Calculations with SCAN, run in VASP 6.6.1, provide the ionisation energy and minimum direct gap of the 8 films that contain mercury listed below. All calculations start from geometries that had been relaxed with r2SCAN.

```
crystal            crystal structure   film  ionisation energy (eV)  minimum direct gap (eV)
Cd2HgS3(11-20)                  P3m1  4.1 Å                   6.054                      2.0
Cd2HgTeS2(11-20)                P3m1  4.3 Å                   5.845                      2.0
CdHgS2(11-20)                    R3m  6.2 Å                   5.953                      1.5
ZnHgTeSe(11-20)                 P3m1  8.6 Å                   5.642                      1.3
Cd2HgTe2Se(11-20)               P3m1  6.8 Å                   5.449                      1.2
Cd2HgTe2S(010)                  Imm2  6.7 Å                   5.316                      1.2
Hg3TeS2(11-20)                  P3m1  8.8 Å                   5.440                      0.8
HgSe(110)                zinc blende  8.7 Å                   5.496                      0.7
```

As a rule, those crystals whose ionisation energy is higher also have a minimum direct gap that is larger. Not every pair follows the trend. HgSe(110), whose ionisation energy is higher than that of Cd2HgTe2S(010) (5.496 eV versus 5.316 eV), has a minimum direct gap of 0.7 eV, which is smaller than the 1.2 eV found for Cd2HgTe2S(010). Averaged over the 5 crystals that contain cadmium, the minimum direct gap is 1.6 eV. For the remaining crystals the average is 0.9 eV.